Using the unnamed code and r2SCAN, I worked out the density of states near the Fermi level and c-axis phonon-limited resistivity at 300 K of 7 crystals of four elements. The results are gathered in the table.

| crystal | structure | DOS within 0.2 eV of the Fermi level (states/eV per atom) | c-axis phonon-limited resistivity at 300 K (μΩ cm) |
|---|---|---|---|
| ZrHfSiGe | P4/mmm | 0.209 | 33.38 |
| ZrTaNb2N4 | P3m1 | 0.220 | 104.21 |
| ZrNb2VN4 | P3m1 | 0.261 | 225.76 |
| HfTiCN | P4/mmm | 0.277 | 16.32 |
| TiNbAlC | P-6m2 | 0.327 | 38.25 |
| TiMo2CN2 | P-6m2 | 0.340 | 137.05 |
| Zr3Al3Cu2Pt | P-62m | 0.452 | 27.67 |

The densities of states near the Fermi level range from 0.209 states/eV per atom for ZrHfSiGe up to 0.452 states/eV per atom for Zr3Al3Cu2Pt. The c-axis phonon-limited resistivity at 300 K tells me little about the density of states near the Fermi level here. The two do not seem to be related in any clear way.